**Comparing crystals of space group R-3 that contain oxygen by band gaps**

This page gives calculated band gaps for 10 crystals of space group R-3 that contain oxygen. The calculations were done in VASP at the TPSS level. The crystal structures had been relaxed with PBEsol before these calculations. The mean atomic mass is not a calculated result. It follows directly from the formula.

| crystal | band gap (eV) | mean atomic mass (u) |
|---|---|---|
| La2AlFeO6 | 0.0 | 45.66 |
| BaZrB2O6 | 4.6 | 34.62 |
| NaNbO3 | 4.2 | 32.78 |
| AlCoO3 | 1.7 | 26.78 |
| MgCdC2O6 | 4.0 | 25.67 |
| Li2NbVO6 | 1.5 | 25.37 |
| CaTi4P6O24 | 3.1 | 22.90 |
| MgSiO3 | 6.1 | 20.08 |
| CaMgC2O6 | 5.4 | 18.44 |
| Li8VO6 | 0.0 | 13.50 |

Sorting by mean atomic mass does not bring the band gap into any recognisable order. Compare MgCdC2O6 and Li2NbVO6. Their mean atomic masses are close, 25.67 u and 25.37 u, while their band gaps are clearly apart, 4.0 eV and 1.5 eV. The 3 crystals that contain magnesium have a mean band gap of 5.2 eV, the others one of 2.2 eV.

Whether all of these crystals can be made is not something these calculations show, and a few of them exist only on paper.